# Table of transverse speed of sound, electron–phonon coupling constant and phonon-limited resistivity at 300 K: crystals that contain aluminium

The table below lists the transverse speed of sound, electron–phonon coupling constant and phonon-limited resistivity at 300 K of 12 crystals that contain aluminium, as calculated with PBEsol in the unnamed code.

<table>
<tr><th>crystal</th><th>structure</th><th>transverse speed of sound (km/s)</th><th>electron–phonon coupling λ</th><th>resistivity from phonons at 300 K (μΩ cm)</th></tr>
<tr><td>Al4Ni3Cu</td><td>Cmmm</td><td>3.58</td><td>0.26</td><td>6.5</td></tr>
<tr><td>AlCuAg2</td><td>P3m1</td><td>2.12</td><td>0.29</td><td>6.6</td></tr>
<tr><td>LuAl3</td><td>Cu3Au type</td><td>3.43</td><td>0.25</td><td>7.4</td></tr>
<tr><td>Al2CuAg</td><td>Pmm2</td><td>2.53</td><td>0.30</td><td>8.8</td></tr>
<tr><td>Al3PtRhRu</td><td>P4mm</td><td>3.18</td><td>0.23</td><td>9.0</td></tr>
<tr><td>ZrAl3</td><td>Cu3Au type</td><td>4.10</td><td>0.37</td><td>9.4</td></tr>
<tr><td>TaAl3Ni2</td><td>P4/mmm</td><td>3.32</td><td>0.30</td><td>14.1</td></tr>
<tr><td>TiTaAl2</td><td>Pmmm</td><td>3.12</td><td>0.46</td><td>18.1</td></tr>
<tr><td>Hf2AlN</td><td>R-3m</td><td>2.98</td><td>0.37</td><td>21.9</td></tr>
<tr><td>NbAlCuRh</td><td>P4mm</td><td>3.30</td><td>0.58</td><td>27.3</td></tr>
<tr><td>NbAlMo2</td><td>P4/mmm</td><td>3.09</td><td>1.00</td><td>51.4</td></tr>
<tr><td>TiAlCuRh</td><td>F-43m</td><td>2.75</td><td>0.60</td><td>52.7</td></tr>
</table>

- There is no obvious connection here between electron–phonon coupling constant and transverse speed of sound.
- Looking down the column for transverse speed of sound, we find the highest value for ZrAl3 (4.10 km/s) and the lowest for AlCuAg2 (2.12 km/s).
- Among the crystals listed, 5 contain copper. Their transverse speed of sound averages 2.86 km/s, compared with 3.32 km/s for the others.